The 14 hydrogen interstitials in the table are listed with their gap between filled and empty levels and maximum atomic spin moment. These were obtained from calculations with r2SCAN in VASP. The structures used here are those relaxed with PBEsol.

| crystal | crystal structure | defect | gap between filled and empty levels (eV) | max. spin moment of an atom (μB) |
|---|---|---|---|---|
| Al2PbS4 | Cccm | H interstitial, cell of 29 atoms | 0.6 | 0.163 |
| ScIn2Cu3O6 | C2/m | H interstitial, cell of 37 atoms | 0.4 | 0.221 |
| GePbC2 | P-4m2 | H interstitial, cell of 33 atoms | 0.0 | 0.232 |
| AlN | P6_3/mmc | H interstitial, cell of 49 atoms | 1.2 | 0.251 |
| BeSe | zinc blende | H interstitial, cell of 55 atoms | 0.5 | 0.254 |
| YAlO3 | R32 | H interstitial, cell of 41 atoms | 0.8 | 0.287 |
| AlBN2 | P3m1 | H interstitial, −1% biaxial strain in the (0001) plane, cell of 37 atoms | 1.2 | 0.294 |
| Ba2BrClF2 | P4mm | H interstitial, cell of 25 atoms | 2.6 | 0.341 |
| BN | wurtzite | H interstitial, cell of 37 atoms | 1.9 | 0.368 |
| TiSi3O8 | C2/m | H interstitial, cell of 37 atoms | 0.0 | 0.370 |
| CaF2 | I4/mmm | H interstitial, +1.5% biaxial strain in the (001) plane, cell of 25 atoms | 4.0 | 0.379 |
| SiO2 | Pna2_1 | H interstitial, cell of 25 atoms | 4.2 | 0.380 |
| K2SiF6 | Fm-3m | H interstitial, cell of 37 atoms | 4.7 | 0.391 |
| Si3CO8 | C2 | H interstitial, cell of 25 atoms | 2.8 | 0.435 |

- A larger maximum atomic spin moment generally goes with a larger gap between filled and empty levels.
- An exception: the H interstitial in TiSi3O8, with a larger maximum atomic spin moment than the H interstitial in AlN (0.370 μB against 0.251 μB), has a gap between filled and empty levels of 0.0 eV, which is smaller than the 1.2 eV of the H interstitial in AlN.
- Mean gap between filled and empty levels: 3.8 eV for the 3 crystals that contain fluorine, 1.2 eV for the rest.